Calculations with PBEsol in Quantum ESPRESSO 7.5 supplied the heat capacity at 300 K, Young's modulus, elastic constant C44 and Poisson's ratio for the 15 crystals of three elements listed here.

```json
[
  {"crystal": "BaICl", "structure": "P4/nmm", "isobaric heat capacity at 300 K (J/(K·mol of atoms))": 25.5, "Young's modulus (GPa)": 34.1, "C44 (GPa)": 13, "Poisson's ratio": 0.305},
  {"crystal": "YInAg2", "structure": "Heusler", "isobaric heat capacity at 300 K (J/(K·mol of atoms))": 25.4, "Young's modulus (GPa)": 77.5, "C44 (GPa)": 47, "Poisson's ratio": 0.357},
  {"crystal": "AlRu2W", "structure": "Heusler", "isobaric heat capacity at 300 K (J/(K·mol of atoms))": 24.0, "Young's modulus (GPa)": 159.7, "C44 (GPa)": 128, "Poisson's ratio": 0.405},
  {"crystal": "AlCuIr2", "structure": "P4/mmm", "isobaric heat capacity at 300 K (J/(K·mol of atoms))": 23.8, "Young's modulus (GPa)": 282.6, "C44 (GPa)": 158, "Poisson's ratio": 0.318},
  {"crystal": "GaCuSe2", "structure": "I-42d", "isobaric heat capacity at 300 K (J/(K·mol of atoms))": 23.7, "Young's modulus (GPa)": 80.8, "C44 (GPa)": 42, "Poisson's ratio": 0.313},
  {"crystal": "NaLiSe", "structure": "P4/nmm", "isobaric heat capacity at 300 K (J/(K·mol of atoms))": 23.6, "Young's modulus (GPa)": 50.7, "C44 (GPa)": 20, "Poisson's ratio": 0.233},
  {"crystal": "KMgP", "structure": "P4/nmm", "isobaric heat capacity at 300 K (J/(K·mol of atoms))": 23.5, "Young's modulus (GPa)": 53.1, "C44 (GPa)": 15, "Poisson's ratio": 0.228},
  {"crystal": "Al3InSb4", "structure": "P-43m", "isobaric heat capacity at 300 K (J/(K·mol of atoms))": 23.2, "Young's modulus (GPa)": 68.3, "C44 (GPa)": 34, "Poisson's ratio": 0.278},
  {"crystal": "InNi3N", "structure": "Pm-3m", "isobaric heat capacity at 300 K (J/(K·mol of atoms))": 22.6, "Young's modulus (GPa)": 196.6, "C44 (GPa)": 63, "Poisson's ratio": 0.344},
  {"crystal": "KMgF3", "structure": "cubic perovskite", "isobaric heat capacity at 300 K (J/(K·mol of atoms))": 22.1, "Young's modulus (GPa)": 116.2, "C44 (GPa)": 45, "Poisson's ratio": 0.235},
  {"crystal": "AlBAs2", "structure": "P-4m2", "isobaric heat capacity at 300 K (J/(K·mol of atoms))": 20.4, "Young's modulus (GPa)": 153.1, "C44 (GPa)": 73, "Poisson's ratio": 0.233},
  {"crystal": "YTaO4", "structure": "I4_1/amd", "isobaric heat capacity at 300 K (J/(K·mol of atoms))": 19.4, "Young's modulus (GPa)": 116.3, "C44 (GPa)": 30, "Poisson's ratio": 0.359},
  {"crystal": "InB3P4", "structure": "I-42m", "isobaric heat capacity at 300 K (J/(K·mol of atoms))": 17.9, "Young's modulus (GPa)": 226.6, "C44 (GPa)": 110, "Poisson's ratio": 0.207},
  {"crystal": "Al2InN3", "structure": "P3m1", "isobaric heat capacity at 300 K (J/(K·mol of atoms))": 17.1, "Young's modulus (GPa)": 219.2, "C44 (GPa)": 69, "Poisson's ratio": 0.289},
  {"crystal": "TiSi2C3", "structure": "I-4m2", "isobaric heat capacity at 300 K (J/(K·mol of atoms))": 15.5, "Young's modulus (GPa)": 215.9, "C44 (GPa)": 66, "Poisson's ratio": 0.320}
]
```

There is a general tendency for the elastic constant C44 to be higher where the Young's modulus is higher. One departure from the rule concerns YTaO4 and YInAg2. Although YTaO4 has the higher Young's modulus (116.3 GPa, compared with 77.5 GPa), its elastic constant C44 of 30 GPa is lower than the 47 GPa of YInAg2. Al2InN3 and AlRu2W form another exception: Al2InN3 has the higher Young's modulus (219.2 GPa against 159.7 GPa), yet its elastic constant C44 of 69 GPa is lower than the 128 GPa of AlRu2W.